For 8 crystals that contain phosphorus, the table reports volume per atom, lattice thermal conductivity at 300 K and density as obtained from calculations with PET-OMat-S. These calculations were carried out in UPET.

```
crystal    structure  volume per atom (Å³)  lattice thermal conductivity at 300 K (W/(m K))  density (g/cm³)
Ba2PI           R-3m                  41.4                                             1.27              4.3
AlBP2          P-4m2                  16.0                                            88.52              2.6
Ga3InP4        I-42m                  22.2                                            42.35              4.2
Al4SbAs2P        R3m                  24.4                                            26.77              3.5
Al2BP3          P3m1                  17.8                                            28.94              2.5
Al2Ga3P5        Imm2                  20.9                                            35.54              3.3
BaCd2P2        P-3m1                  26.2                                             3.61              5.4
In6Sb5P         Pmm2                  34.7                                             6.67              5.3
```

At 5.4 g/cm³, the density of BaCd2P2 is the highest in the set. At 2.5 g/cm³, that of Al2BP3 is the lowest. Crystals with a larger volume per atom tend to have a higher density.

A counterexample is found in Ba2PI and BaCd2P2. With 41.4 Å³ against 26.2 Å³, Ba2PI has the larger volume per atom. With 4.3 g/cm³ against 5.4 g/cm³, its density is still lower than that of BaCd2P2. Density is the mean atomic mass divided by the volume per atom. With mass in u and volume in Å³, multiplying by 1.6605 gives g/cm³.